Table of electron affinity and band gap for films with (110) faces

The following table holds the electron affinity and band gap of 14 films with (110) faces. The values come from calculations in CP2K 2026.2 with PBE.

```
crystal         crystal structure                    film  electron affinity (eV)  band gap (eV)
In2SbP(110)                     –   9 Å, P at the surface                   4.376          0.466
BP(110)               zinc blende                   7.9 Å                   5.093          0.627
GaP(110)              zinc blende                  15.6 Å                   4.172          1.191
MgHfN2(110)                 I-42d                   6.9 Å                   2.602          1.125
ZnGeP2(110)                 I-42d                   7.8 Å                   4.688          0.748
HfSiO4(110)              I4_1/amd                   4.7 Å                   4.006          3.983
InP(110)              zinc blende                  10.5 Å                   4.193          1.067
SiO2(110)                  C222_1                   8.8 Å                   4.629          2.576
LiCl(110)                       –  7 Å, Li at the surface                   1.668          5.180
AlP(110)              zinc blende                   3.9 Å                   3.775          2.333
BaS(110)                rock salt                   6.7 Å                   2.211          1.083
Mg2ZnCdO4(110)               P4mm                   8.9 Å                   3.861          1.051
GaCuSe2(110)                I-42d                   5.9 Å                   4.636          0.737
HgSe(110)             zinc blende                   8.9 Å                   4.734          0.605
```

The band gap and the electron affinity tend to move in opposite directions: where the band gap is larger, the electron affinity is mostly smaller. The tendency does not hold for SiO2(110) compared with Mg2ZnCdO4(110). Although the band gap of SiO2(110) is larger, at 2.576 eV against 1.051 eV, its electron affinity of 4.629 eV is larger than the 3.861 eV of Mg2ZnCdO4(110). The comparison of HfSiO4(110) with BaS(110) gives a further exception. Although the band gap of HfSiO4(110) is larger (3.983 eV against 1.083 eV), its electron affinity is larger than that of BaS(110) (4.006 eV against 2.211 eV). In the table, the electron affinity of BP(110) (5.093 eV) is the largest, and that of LiCl(110) (1.668 eV) the smallest.